Calculated effective electron mass, mean nearest-neighbour distance and effective hole mass for crystals that contain lead

The table below covers 11 crystals that contain lead. Its columns give the effective electron mass, mean nearest-neighbour distance and effective hole mass. None of these values was measured. They come from r2SCAN calculations in VASP. The column for mean atomic mass needs no calculation. The formula gives it directly.

```
crystal             electron mass (mₑ)  mean atomic mass (u)  mean nearest-neighbour distance (Å)  hole mass (mₑ)
Cd2SnPb2Se5 (R3m)                 0.17                   115                               2.9553            0.29
Zn5PbSe3S3 (Cm)                   0.23                    72                               2.3965            0.67
Ca2Pb2BiSbS (I4mm)                0.26                   122                               2.8588            0.41
Zr3SnPb2O9 (P-3m1)                0.32                    63                               2.1933            0.53
Zr2SnPbO6 (Pmm2)                  0.36                    60                               2.1202            0.60
SnPbB2O6 (R-3)                    0.52                    44                               1.5657            1.88
WPbO5 (Pm)                        0.54                    67                               1.9204            1.93
ZnSnPbSe4 (I-4)                   0.54                   101                               2.5664            1.31
Ag2GePbO4 (Ama2)                  0.98                    70                               1.9741            2.50
Nb2PbO6 (P-31m)                   1.09                    54                               2.0534            0.67
Au2PbO4 (I4_1/a)                  1.09                    95                               2.1027            2.06
```

Crystals with a larger effective electron mass tend to have a larger effective hole mass as well. Compare Nb2PbO6 with WPbO5. The effective electron mass is 1.09 mₑ for Nb2PbO6 and 0.54 mₑ for WPbO5. By the tendency, you would expect the opposite of what we find: the effective hole mass of Nb2PbO6 is smaller, 0.67 mₑ against 1.93 mₑ. Among the crystals that contain oxygen, 7 in all, the mean effective electron mass is 0.70 mₑ. Among the others it is 0.30 mₑ.